Calculated Poisson's ratio and elastic constant C33 of crystals that contain iodine

The following table contains Poisson's ratio and elastic constant C33 for 7 crystals that contain iodine. The values were calculated with MACE 0.3.16 at the MACE-MPA-0+D3(BJ) level.

```
crystal  structure  Poisson's ratio  C33 (GPa)
YIO         P4/nmm           0.2426      24.14
Cu2ICl        P4mm           0.3306      32.88
NiIBr          R3m           0.2730      26.45
In4I3Cl       P3m1           0.1762      15.13
SeI2        rutile           0.3368      44.47
LaIO        P4/nmm           0.2012      30.66
La2GeI2       R-3m           0.2897      45.81
```

Where the elastic constant C33 is higher, the Poisson's ratio is, as a rule, higher too. An exception is formed by LaIO and YIO: the elastic constant C33 of LaIO (30.66 GPa) is higher than that of YIO (24.14 GPa), yet its Poisson's ratio (0.2012) is lower than that of YIO (0.2426). Among the crystals listed, SeI2 has the highest Poisson's ratio, at 0.3368, and In4I3Cl the lowest, at 0.1762.